**Crystals of two elements: Fermi velocity and density of states near the Fermi level**

We look at 7 crystals of two elements. Their Fermi velocity and density of states near the Fermi level were calculated with LDA. The code was FLEUR MaX-R8.1. The atomic positions and cells were first relaxed with r2SCAN. The mean atomic mass is not a calculated result. It follows from the formula.

| crystal | mean Fermi velocity (×10⁵ m/s) | DOS within 0.2 eV of the Fermi level (states/eV per atom) | mean atomic mass (u) |
|---|---|---|---|
| CaHg2 (P6/mmm) | 5.94 | 0.51 | 147 |
| MgAu2 (I4/mmm) | 11.01 | 0.31 | 139 |
| HfN (rock salt) | 11.01 | 0.30 | 96 |
| TaCo3 (Cu3Au type) | 2.48 | 1.03 | 89 |
| LiIn (CsCl type) | 12.19 | 0.30 | 61 |
| Ti3Cu (Cu3Au type) | 1.64 | 1.72 | 52 |
| ScS (rock salt) | 7.11 | 0.54 | 39 |

The highest Fermi velocity in the table belongs to LiIn. The lowest belongs to Ti3Cu. Crystals with a higher Fermi velocity mostly have a lower density of states near the Fermi level. ScS and CaHg2 are one exception. The Fermi velocity of ScS is higher (7.11 ×10⁵ m/s against 5.94 ×10⁵ m/s). But its density of states near the Fermi level is higher (0.54 states/eV per atom against 0.51 states/eV per atom).